All values of density and maximum zone-centre phonon frequency without LO shift in the table refer to 21 crystals that contain nickel and were computed with SevenNet at the SevenNet-0 level.

```
crystal         structure  density (g/cm³)  max. phonon at Γ, no LO shift (cm⁻¹)
YNiBi        half-Heusler            8.631                                151.28
In2Co2NiAu           P3m1           10.996                                186.58
Mn3Ni2PtSb3          P3m1            8.483                                196.96
Ni2PdPtGe4             Pm            9.745                                242.12
FeCoNi2             F-43m            8.778                                259.63
NiCuRu               P3m1           10.037                                260.18
Al3NiPtRh            P3m1            8.940                                265.92
AlNiCu2             F-43m            7.369                                272.89
NiMoSi       half-Heusler            7.017                                285.11
Ni3RuSi8             Cmmm            5.036                                322.92
Ta4Al11Ni            C222            7.150                                336.96
NiPdSi2            P2_1/m            6.687                                349.13
Ti3TaAl6Ni2          P2/m            5.567                                351.62
Ni3PdSi2            P-3m1            7.909                                372.13
NiRu3Si4               Pm            7.328                                376.11
LaNiHgSi             Cmmm            8.446                                380.50
AlNiCu               P3m1            6.602                                405.73
Al2Co2NiAg          P-4m2            5.909                                516.18
NiSb2O6             P-31m            6.202                                617.14
Ni2Cu2N            P4/mmm            8.045                                718.79
Ba2NiMoO6           Fm-3m            6.385                                749.17
```

In general, a higher maximum zone-centre phonon frequency without LO shift goes along with a lower density in this set. Not all pairs follow the trend. For Ni2Cu2N, the maximum zone-centre phonon frequency without LO shift is higher than for Ni3RuSi8 (718.79 cm⁻¹ against 322.92 cm⁻¹), while the density of Ni2Cu2N (8.045 g/cm³) is higher than that of Ni3RuSi8 (5.036 g/cm³). Another case of this kind is LaNiHgSi, whose maximum zone-centre phonon frequency without LO shift of 380.50 cm⁻¹ exceeds the 285.11 cm⁻¹ of NiMoSi, yet whose density of 8.446 g/cm³ is higher than the corresponding 7.017 g/cm³. A mean density of 9.056 g/cm³ is found for the 3 crystals that contain platinum, against 7.450 g/cm³ for the remaining crystals. The highest density in the table is found for In2Co2NiAu, at 10.996 g/cm³, and the lowest for Ni3RuSi8, at 5.036 g/cm³.